**Summary of surface energy and mean nearest-neighbour distance for films that contain aluminium**

The following table summarises surface energy and mean nearest-neighbour distance for 11 films that contain aluminium. The values were computed in SevenNet at the SevenNet-0 level.

| crystal | crystal structure | film | surface energy (J/m²) | mean nearest-neighbour distance (Å) |
|---|---|---|---|---|
| Al5CoNi4(110) | P4/mmm | 4.0 Å | 1.574 | 2.41 |
| AlWN2(11-20) | P3m1 | 7.4 Å | 1.020 | 1.91 |
| AlGa2As3(010) | Imm2 | 18.1 Å | 0.545 | 2.47 |
| Al4GeO8(001) | C2/m | 22.8 Å | 1.335 | 1.80 |
| ZrAl3(100) | I4/mmm | 6.0 Å | 1.558 | 2.82 |
| AlGaCoRu(110) | P4mm | 8.4 Å | 1.923 | 2.47 |
| Al2SbAs(11-20) | R3m | 8.4 Å | 0.453 | 2.49 |
| Al2CoPt(010) | Pmc2_1 | 5.2 Å | 1.415 | 2.47 |
| Ti2AlO5(001) | Cmcm | 4.8 Å | 0.916 | 1.82 |
| YAlN2(11-20) | R3m | 5.1 Å | 0.872 | 1.95 |
| AlInCu2O4(11-20) | R-3m | 7.7 Å | 0.602 | 1.89 |

The highest surface energy in the table is found for AlGaCoRu(110) (1.923 J/m²), the lowest for Al2SbAs(11-20) (0.453 J/m²). No clear relation between the surface energy and the mean nearest-neighbour distance is found in this table. If the table is divided, the 3 crystals that contain cobalt give a mean surface energy of 1.637 J/m², and the others give 0.913 J/m².